Computed minimum direct gaps for crystals that contain selenium

For 11 crystals that contain selenium, the minimum direct gaps were calculated with r2SCAN in VASP and are given below. Geometries were taken from a prior relaxation with PBE+D3(BJ). Mean atomic masses are taken from the chemical formula, not calculated.

| crystal | structure | minimum direct gap (eV) | mean atomic mass (u) |
|---|---|---|---|
| MoSeS | P6_3mc | 1.703 | 68.99 |
| W2Se3S | P3m1 | 1.429 | 106.11 |
| WMoSe4 | C2/m | 1.344 | 99.28 |
| Mo4Se5S3 | P3m1 | 1.251 | 72.90 |
| SnSeS | P2_1/m | 1.177 | 76.58 |
| Mo4Se7S | P3m1 | 1.092 | 80.72 |
| Se5S | C2 | 0.964 | 71.15 |
| CuSbSe2 | Pnma | 0.942 | 85.81 |
| ZrTiSeS5 | Pm | 0.941 | 47.30 |
| WSe3 | P-42_1m | 0.544 | 105.19 |
| Sb2Te2Se | Pm | 0.185 | 115.54 |

No systematic dependence of the minimum direct gap on the mean atomic mass is apparent.